For 12 crystals that contain antimony we calculated the density of states near the Fermi level and formation energy with PBE, using GPAW. The results are collected in the table below. It should be borne in mind that the mean atomic mass is determined by the formula and not by the calculations.

| crystal | structure | mean atomic mass (u) | DOS within 0.2 eV of the Fermi level (states/eV per atom) | formation energy (eV/atom) |
|---|---|---|---|---|
| MgIrSb2 | R3m | 115 | 0.59 | 0.16 |
| SrHfSb6 | Cm | 125 | 0.47 | −0.18 |
| AuSn2SbSe5 | P3m1 | 106 | 0.44 | −0.21 |
| InAlSb2 | Cm | 96 | 0.43 | 0.04 |
| Cu2Ru2SbAs | P4mm | 88 | 0.39 | −0.05 |
| Au2PbSbP | Amm2 | 151 | 0.39 | 0.01 |
| NiAgSb2 | P-3m1 | 103 | 0.37 | −0.12 |
| Na4Hg2SbAs | Amm2 | 86 | 0.33 | −0.26 |
| Cd3SbAs | Cmme | 107 | 0.29 | 0.08 |
| MnFeSb2O6 | R3 | 45 | 0.26 | −1.27 |
| Ca2Li2SbAs | Pmm2 | 48 | 0.19 | −0.84 |
| LiAgSnSb2 | P-4m2 | 95 | 0.17 | −0.15 |

At 0.59 states/eV per atom, the density of states near the Fermi level of MgIrSb2 is the highest in the set. The lowest value, 0.17 states/eV per atom, belongs to LiAgSnSb2. A higher mean atomic mass is, on the whole, accompanied by a higher density of states near the Fermi level. This tendency is not without exceptions. Cd3SbAs has a higher mean atomic mass than Cu2Ru2SbAs (107 u against 88 u), yet its density of states near the Fermi level is lower (0.29 states/eV per atom against 0.39 states/eV per atom). Au2PbSbP and AuSn2SbSe5 likewise run against the trend, since Au2PbSbP has the higher mean atomic mass (151 u against 106 u) but a lower density of states near the Fermi level (0.39 states/eV per atom against 0.44 states/eV per atom). InAlSb2 and LiAgSnSb2 have almost the same mean atomic mass (96 u and 95 u) but clearly different values of the density of states near the Fermi level (0.43 states/eV per atom and 0.17 states/eV per atom).

Calculations of this kind do not show whether all of these crystals can be made, and some of them exist only on paper.